I ran PBEsol calculations in VASP for 6 crystals with the half-Heusler structure that contain arsenic and collected their lattice parameter a and minimum direct gap in the table below. The mean atomic mass in the table is not a calculated result. It follows from the formula.

```json
[
  {"crystal": "TiRhAs", "mean atomic mass (u)": 75, "a (Å)": 5.8244, "minimum direct gap (eV)": 1.783},
  {"crystal": "LiMgAs", "mean atomic mass (u)": 35, "a (Å)": 6.1532, "minimum direct gap (eV)": 1.665},
  {"crystal": "ZrRhAs", "mean atomic mass (u)": 90, "a (Å)": 6.0349, "minimum direct gap (eV)": 1.409},
  {"crystal": "NbFeAs", "mean atomic mass (u)": 75, "a (Å)": 5.6334, "minimum direct gap (eV)": 1.321},
  {"crystal": "ZrIrAs", "mean atomic mass (u)": 119, "a (Å)": 6.0911, "minimum direct gap (eV)": 0.467},
  {"crystal": "HfRhAs", "mean atomic mass (u)": 119, "a (Å)": 6.0054, "minimum direct gap (eV)": 0.451}
]
```

There is no clear tendency linking minimum direct gap and lattice parameter a among these entries.